Each row of the table is one of 9 crystals of three elements. The columns hold volume per atom, minimum optical phonon frequency, formation energy and maximum zone-centre phonon frequency without LO shift. These were obtained from calculations with PET-OMAD-S in UPET.

| crystal | volume per atom (Å³) | min. optical phonon at Γ (cm⁻¹) | formation energy (eV/atom) | max. phonon at Γ, no LO shift (cm⁻¹) |
|---|---|---|---|---|
| Zr2HfC3 (I4/mmm) | 12.57 | 133.8 | -0.96 | 598 |
| ZrHfSi2 (Pmmm) | 17.32 | 107.1 | -0.58 | 348 |
| MgGeP2 (I-42d) | 21.94 | 96.6 | -0.29 | 374 |
| AlGa2As3 (Imm2) | 22.80 | 72.0 | -0.35 | 347 |
| AuPdSb8 (C222) | 25.26 | -27.1 | 0.01 | 124 |
| AgSnAs (P4_2/mmc) | 25.29 | -50.4 | 0.25 | 267 |
| Al3Si6N11 (P4bm) | 10.87 | -221.1 | -0.88 | 1288 |
| AgPbB (P6_3/mmc) | 19.18 | -245.0 | 1.15 | 493 |
| Si3Pb3C2 (P3m1) | 23.02 | -297.3 | 1.53 | 554 |

The volume per atom is largest for AgSnAs (25.29 Å³) and smallest for Al3Si6N11 (10.87 Å³). Sorting by volume per atom gives a rough picture of the maximum zone-centre phonon frequency without LO shift. Crystals with a larger volume per atom mostly have a lower maximum zone-centre phonon frequency without LO shift. The tendency does not hold for every pair. For Si3Pb3C2, the volume per atom is larger than for ZrHfSi2 (23.02 Å³ and 17.32 Å³), but the maximum zone-centre phonon frequency without LO shift is higher (554 cm⁻¹ and 348 cm⁻¹). An imaginary phonon frequency is reported here with a negative sign. Such a frequency marks the structure as unstable in this form.